# Calculated formation energy, mean nearest-neighbour distance and density of crystals of four elements

This table covers 9 crystals of four elements. Its columns give the formation energy, mean nearest-neighbour distance and density, computed with LDA using SIESTA 5.4.2. The mean atomic mass is not a calculated result. It follows directly from the formula.

\begin{tabular}{lrrrr}
\hline
crystal & formation energy (eV/atom) & mean atomic mass (u) & mean nearest-neighbour distance (Å) & density (g/cm³) \\
\hline
Cs2SnI5Br (I4mm) & -1.604 & 122 & 3.046 & 5.390 \\
Ge4SnTe4S (R3m) & -0.199 & 95 & 2.828 & 6.130 \\
Tl8TeSe4S3 (P3m1) & -0.164 & 136 & 2.707 & 7.575 \\
GaInTeSe (R3m) & -0.344 & 98 & 2.617 & 5.635 \\
Nb3Co3Ru5Mo (Pmm2) & -0.119 & 88 & 2.601 & 10.898 \\
In2W2GeP (Amm2) & 0.062 & 117 & 2.577 & 10.448 \\
In2W2SiP (Amm2) & 0.031 & 109 & 2.560 & 10.035 \\
AlGa2SbAs2 (P3m1) & -0.247 & 73 & 2.473 & 4.956 \\
HfSi6Ge3C4 (R3m) & 0.077 & 44 & 2.056 & 5.129 \\
\hline
\end{tabular}

In the table, HfSi6Ge3C4 has the highest formation energy. That value is 0.077 eV/atom. At the other end sits Cs2SnI5Br, with −1.604 eV/atom. Now compare the formation energy with the mean nearest-neighbour distance. Crystals whose formation energy is higher mostly have a smaller mean nearest-neighbour distance. This is a tendency, not a strict rule. Not every pair follows this. For Nb3Co3Ru5Mo, the formation energy is −0.119 eV/atom, above the −0.247 eV/atom of AlGa2SbAs2. But the mean nearest-neighbour distance of Nb3Co3Ru5Mo is 2.601 Å, which is larger than the 2.473 Å of AlGa2SbAs2.